# Debye temperature and longitudinal speed of sound of crystals that contain germanium

The table below lists the Debye temperature and longitudinal speed of sound of 13 crystals that contain germanium, all calculated with PET-OMat-S in UPET 0.3.1. Whether every one of these crystals can be made is not something these calculations reveal, and some exist only on paper.

```
crystal      structure  elastic Debye temperature (K)  longitudinal speed of sound (km/s)
Si3Ge5SnPb          Cm                         293.95                               4.479
SiGeSn2           P3m1                         273.96                               4.312
NiGe              Pnma                         352.23                               5.011
Ge7C             P-43m                         341.37                               4.896
Sr4Ca4GeSn3         Pm                         220.57                               3.705
TiNbSi2Ge2          C2                         529.19                               6.630
MgGeN2            P3m1                         588.28                               7.232
MnFe6Ge         P4/mmm                         421.17                               5.564
Si2Ge5C5            Pm                         621.32                               7.399
SiGe3Pb2            Cm                         207.87                               3.484
V2Pd2Si3Ge          Pm                         436.69                               5.963
Mg4SiGe3N8          P1                         688.50                               8.199
CoPt3Si2Ge2         Pm                         310.46                               4.597
```

Sorting the table by longitudinal speed of sound puts the crystals in precisely the same order as sorting it by Debye temperature. The highest longitudinal speed of sound in this table is that of Mg4SiGe3N8, 8.199 km/s, while the lowest is that of SiGe3Pb2, 3.484 km/s.